Here are 18 point defects in crystals that contain thorium. Their outward shift of the neighbours, density of states near the Fermi level and maximum shift of a host atom were calculated with r2SCAN in the unnamed code.

| crystal | crystal structure | defect | mean outward shift of neighbours (Å) | DOS within 0.4 eV of the Fermi level (states/eV per atom) | max. shift of a host atom (Å) |
|---|---|---|---|---|---|
| ThZn4 | I4/mmm | Zn vacancy (5-fold site), −1.5% biaxial strain in the (001) plane, cell of 24 atoms | -0.151 | 0.6 | 0.176 |
| ThAl2 | P6/mmm | Al vacancy, cell of 35 atoms | -0.150 | 0.4 | 0.150 |
| Th3HfPd12 | P-3m1 | Th vacancy (site 1 of 2), cell of 31 atoms | -0.066 | 0.3 | 0.255 |
| Th2Cu | I4/mcm | Cu-on-Th antisite, cell of 24 atoms | -0.060 | 1.1 | 0.200 |
| ThGaSi | I-4m2 | Th vacancy (next to 4 Ga and 8 Si), cell of 29 atoms | -0.056 | 0.6 | 0.167 |
| Th2Co17 | R-3m | Th vacancy, cell of 37 atoms | -0.043 | 0.9 | 0.083 |
| ThCu2 | P6/mmm | Th vacancy, cell of 35 atoms | -0.042 | 0.7 | 0.132 |
| ThAl8Fe4 | I4/mmm | Al vacancy (10-fold site), cell of 25 atoms | -0.028 | 0.5 | 0.080 |
| ThSi2 | I4_1/amd | Th vacancy, cell of 29 atoms | -0.026 | 0.6 | 0.036 |
| ThGaIr | P-62m | Th vacancy, cell of 26 atoms | -0.022 | 0.6 | 0.146 |
| ThGa | Pnma | Th vacancy (site 2 of 2), cell of 31 atoms | -0.012 | 0.8 | 0.057 |
| ThAlRh | P-62m | Rh vacancy (next to 6 Al and 3 Th), cell of 26 atoms | -0.001 | 0.7 | 0.078 |
| Th2SiGe | Pmc2_1 | Th vacancy (next to 4 Ge and 3 Si), cell of 31 atoms | 0.036 | 0.6 | 0.241 |
| ThSbTe | P4/nmm | Te-on-Th antisite, cell of 24 atoms | 0.084 | 0.4 | 0.151 |
| ThTc2Si2 | I4/mmm | Si-on-Tc antisite, +1.6% biaxial strain in the (001) plane, cell of 25 atoms | 0.117 | 0.7 | 0.144 |
| Th3LaZn2 | Fmm2 | Zn vacancy, cell of 23 atoms | 0.120 | 1.1 | 0.121 |
| ThRu3B2 | P6/mmm | Ru-on-B antisite, cell of 36 atoms | 0.162 | 0.6 | 0.499 |
| ThTiB4 | Cmmm | B vacancy (site 1 of 3), cell of 23 atoms | 0.213 | 0.4 | 0.258 |

The largest outward shift of the neighbours belongs to the B vacancy in ThTiB4 (0.213 Å) and the smallest to the Zn vacancy in ThZn4 (-0.151 Å). The density of states near the Fermi level says little about the outward shift of the neighbours here.